Screening of films with (110) faces: work function, density of states near the Fermi level and surface energy

For each of 19 films with (110) faces, the work function, density of states near the Fermi level and surface energy given in the table were obtained from LDA calculations carried out with SIESTA 5.4.2.

```
crystal        crystal structure    film  work function (eV)  DOS within 0.2 eV of the Fermi level (states/eV per atom)  surface energy (J/m²)
Co2NiSi6(110)               Immm  12.2 Å               5.070                                                      0.313                  1.794
Sn(110)                      fcc   8.5 Å               4.134                                                      0.606                  0.541
TaC(110)             zinc blende  10.1 Å               4.032                                                      0.415                  2.733
MnNi2Sb(110)             Heusler   4.2 Å               4.484                                                      0.813                  1.599
NbO(110)                   Pm-3m   9.9 Å               2.861                                                      0.599                  3.082
AlPt(110)              CsCl type   8.7 Å               4.782                                                      0.361                  1.379
Nb2WMo2(110)                C2/m   8.5 Å               4.094                                                      0.816                  3.395
FeSi2(110)              fluorite   9.4 Å               4.856                                                      0.745                  1.967
NiAs2(110)              fluorite   8.3 Å               4.913                                                      0.455                  0.902
NbC(110)             zinc blende   8.6 Å               4.025                                                      0.408                  2.426
MnGa(110)                 P4/mmm   5.6 Å               4.529                                                      0.796                  2.042
AlCo(110)              CsCl type  11.9 Å               4.914                                                      0.483                  2.675
ZnCdPt2(110)              P4/mmm   6.1 Å               4.756                                                      0.283                  2.037
Ti2Ag(110)                I4/mmm   4.0 Å               3.659                                                      1.454                  2.164
HfN(110)               rock salt  11.3 Å               3.249                                                      0.405                  3.368
MgAu(110)              CsCl type   4.6 Å               3.839                                                      0.438                  1.297
HfTaC2(110)               P4/mmm   4.5 Å               3.307                                                      0.286                  2.305
TiRu(110)              CsCl type   8.6 Å               4.450                                                      0.726                  3.085
Cu(110)                      fcc   3.8 Å               4.718                                                      0.342                  2.550
```

The data do not indicate a systematic dependence of the work function on the density of states near the Fermi level. For Sn(110) the density of states near the Fermi level is 0.606 states/eV per atom, for NbO(110) it is 0.599 states/eV per atom, practically the same. Their work function, however, is 4.134 eV and 2.861 eV respectively.